Table of volume per atom and density for crystals that contain oxygen

For 14 crystals that contain oxygen I calculated the volume per atom and density with MACE-MPA-0, using MACE 0.3.16, and collected the results below. Mean atomic mass comes from the formula alone, not from the calculations.

| crystal | structure | volume per atom (Å³) | density (g/cm³) | mean atomic mass (u) |
|---|---|---|---|---|
| KNa7B4O10 | P1 | 12.4 | 2.452 | 18.33 |
| KScTi2O6 | I-42m | 11.2 | 4.077 | 27.58 |
| Fe3PO7 | R3m | 12.3 | 3.799 | 28.23 |
| CaMn2O4 | Fddd | 12.3 | 4.117 | 30.56 |
| ZrHfTi2O8 | P2_1 | 11.6 | 5.867 | 41.12 |
| KLaGeO4 | P4/nmm | 14.2 | 5.247 | 44.95 |
| La2MnNiO6 | Fm-3m | 11.9 | 6.791 | 48.74 |
| TaVO4 | I4_1md | 11.6 | 7.082 | 49.31 |
| Ti2SnPbO6 | Fm-3m | 12.4 | 6.935 | 51.76 |
| Zn2Cd3O5 | I4/mmm | 12.4 | 7.352 | 54.80 |
| Si3Bi4O12 | I-43d | 14.9 | 6.510 | 58.53 |
| ScFeBi2O6 | R-3 | 13.7 | 7.473 | 61.48 |
| BaSrHfSnO6 | P4/nmm | 14.4 | 7.138 | 61.81 |
| Hf3SnO8 | P2/m | 12.7 | 8.517 | 65.18 |

There is a rough trend. A higher density usually comes with a higher mean atomic mass. Compare TaVO4 and Si3Bi4O12: TaVO4 has a density of 7.082 g/cm³ and Si3Bi4O12 one of 6.510 g/cm³, so TaVO4 has the higher density. Its mean atomic mass is lower, though: 49.31 u for TaVO4, 58.53 u for Si3Bi4O12. Density is mean atomic mass over volume per atom. For Si3Bi4O12 the atoms are heavier than for TaVO4, but the volume per atom is larger too, 14.9 Å³ against 11.6 Å³, and by enough to make Si3Bi4O12 the less dense of the two.